Calculated density and volume per atom of crystals of space group Pm

Listed below are the density and volume per atom of 10 crystals of space group Pm, each of them calculated at the PBE level with VASP.

```
crystal	density (g/cm³)	volume per atom (Å³)
NiPt3Si2Ge2	11.4	15.336
Hf3Ta5Si8	10.8	16.021
CoNiPt2Si4	9.5	13.598
Al3Ga3Ni2Pt2	8.6	15.344
Zr5HfN4	7.9	14.515
Nb2InCoS2	7.0	16.648
SiGe3Pb4	6.9	32.352
Nb3MoSi4	6.6	15.245
Al3In2B3N8	4.7	10.003
Cs2SnPbBr3Cl3	4.0	38.544
```

No clear relation between the density and the volume per atom emerges from these results. If the mean atomic mass is expressed in u and the volume per atom in Å³, their ratio multiplied by 1.6605 gives the density of the crystal in g/cm³. Of all the crystals listed, Cs2SnPbBr3Cl3 shows the largest volume per atom (38.544 Å³), while the smallest volume per atom belongs to Al3In2B3N8 (10.003 Å³). Volumes calculated with PBE tend to be slightly larger than measured ones, which makes the resulting densities slightly too low.